Longitudinal speed of sound, Young's modulus and volume per atom of crystals that contain scandium

For 15 crystals that contain scandium, the longitudinal speed of sound, Young's modulus and volume per atom were calculated with MACE-MPA-0, using MACE. The results are given in the following table.

```
crystal,structure,longitudinal speed of sound (km/s),Young's modulus (GPa),volume per atom (Å³)
YSc3AlN5,R3m,8.92,321,11.542
YSc2AlN4,P4/mmm,8.70,300,11.914
Sc2CN,P4/mmm,8.76,253,12.345
Sc2O3,R-3c,8.46,213,11.954
YScIn2N4,R-3m,5.95,191,13.060
Sc2TaNbO8,P2,6.64,173,12.020
ScRuBi2O6,P4/mmm,5.30,149,13.148
Sc3GaIn2N6,R3,5.99,124,14.419
Sc2TiSnO7,Cm,6.84,121,14.149
ScCuSO,Pmm2,5.93,120,14.745
ScTaGa2Pd2,Pmc2_1,4.50,119,16.670
Sc2ZrAs2Se2,Pmmm,5.18,115,22.623
ScAuSn,P6_3/mmc,4.00,110,20.852
Sc6VTe2,P-62m,4.56,73,22.452
ScInCu2S4,P222_1,4.64,46,21.675
```

Among these crystals the volume per atom is largest for Sc2ZrAs2Se2 (22.623 Å³) and smallest for YSc3AlN5 (11.542 Å³). In general, the volume per atom is smaller where the Young's modulus is higher. One departure from this concerns Sc2ZrAs2Se2 and ScInCu2S4. Although the Young's modulus of Sc2ZrAs2Se2 is higher, at 115 GPa against 46 GPa, its volume per atom is larger, at 22.623 Å³ against 21.675 Å³. For the 5 entries that contain nitrogen, the mean volume per atom comes to 12.656 Å³. The rest of the table averages 17.029 Å³.